**Comparing maximum atomic spin moment, maximum shift of a host atom and outward shift of the neighbours across point defects in crystals that contain nitrogen**

The table below lists the maximum atomic spin moment, maximum shift of a host atom and outward shift of the neighbours of 7 point defects in crystals that contain nitrogen, and every value in it was calculated with HSE06 in the unnamed plane-wave code.

```json
[
  {"crystal": "PdN2O6", "crystal structure": "–", "defect": "N vacancy, sheet, cell of 35 atoms", "max. spin moment of an atom (μB)": 0.33, "max. shift of a host atom (Å)": 1.2, "mean outward shift of neighbours (Å)": -0.4},
  {"crystal": "Y2CN2O2", "crystal structure": "P6_3/mmc", "defect": "C vacancy, cell of 41 atoms", "max. spin moment of an atom (μB)": 0.40, "max. shift of a host atom (Å)": 0.6, "mean outward shift of neighbours (Å)": -0.6},
  {"crystal": "SrN6", "crystal structure": "Fddd", "defect": "N vacancy (3-fold site), cell of 55 atoms", "max. spin moment of an atom (μB)": 0.21, "max. shift of a host atom (Å)": 0.8, "mean outward shift of neighbours (Å)": -0.8},
  {"crystal": "SiGe4SnN8", "crystal structure": "I-4", "defect": "Ge vacancy, cell of 27 atoms", "max. spin moment of an atom (μB)": 0.66, "max. shift of a host atom (Å)": 0.2, "mean outward shift of neighbours (Å)": 0.1},
  {"crystal": "HC2N3", "crystal structure": "Cmc2_1", "defect": "H vacancy, cell of 47 atoms", "max. spin moment of an atom (μB)": 0.51, "max. shift of a host atom (Å)": 0.1, "mean outward shift of neighbours (Å)": 0.1},
  {"crystal": "ZnN6", "crystal structure": "C2", "defect": "N vacancy (site 8 of 8), cell of 41 atoms", "max. spin moment of an atom (μB)": 0.20, "max. shift of a host atom (Å)": 1.2, "mean outward shift of neighbours (Å)": -0.4},
  {"crystal": "LiH3C3N3ClO3", "crystal structure": "R3m", "defect": "H vacancy, cell of 27 atoms", "max. spin moment of an atom (μB)": 0.46, "max. shift of a host atom (Å)": 0.4, "mean outward shift of neighbours (Å)": -0.4}
]
```

Reading down the column, we find that the maximum atomic spin moment is largest for the Ge vacancy in SiGe4SnN8, at 0.66 μB, and smallest for the N vacancy in ZnN6, at 0.20 μB. The maximum shift of a host atom and the maximum atomic spin moment generally move in opposite directions here: where the maximum shift of a host atom is larger, the maximum atomic spin moment is usually smaller. Not every pair follows the trend, however. The N vacancy in PdN2O6 has a larger maximum shift of a host atom than the N vacancy in SrN6, with 1.2 Å compared with 0.8 Å, but its maximum atomic spin moment of 0.33 μB is larger than the 0.21 μB of the N vacancy in SrN6.